Using CP2K 2026.2 with PBE+D3(BJ), we calculated the electron affinity and minimum direct gap of 7 films with (11-20) faces. The table summarises these values. Before these calculations, the structures were relaxed with a different method, r2SCAN.

```
crystal             crystal structure    film  electron affinity (eV)  minimum direct gap (eV)
MgSe(11-20)                  wurtzite   4.2 Å                     3.2                    3.312
AlGa4As5(11-20)                   R3m   4.0 Å                     3.5                    1.894
Mg2Hg2SeS3(11-20)                 R3m   4.2 Å                     3.7                    2.428
Cd3Hg2Se2S3(11-20)                R3m   4.3 Å                     3.8                    1.774
Ga2SbAs(11-20)                   P3m1  10.6 Å                     4.0                    0.807
AlGa2AsP2(11-20)                 P3m1   7.9 Å                     4.2                    1.528
Cd2Hg2Te3Se(11-20)                R3m  11.6 Å                     4.3                    0.780
```

There is a general tendency for the electron affinity to be smaller in crystals whose minimum direct gap is larger. Compare Mg2Hg2SeS3(11-20) with AlGa4As5(11-20). Although the minimum direct gap of Mg2Hg2SeS3(11-20) (2.428 eV) is larger than that of AlGa4As5(11-20) (1.894 eV), the electron affinity of Mg2Hg2SeS3(11-20) (3.7 eV) is larger than that of AlGa4As5(11-20) (3.5 eV).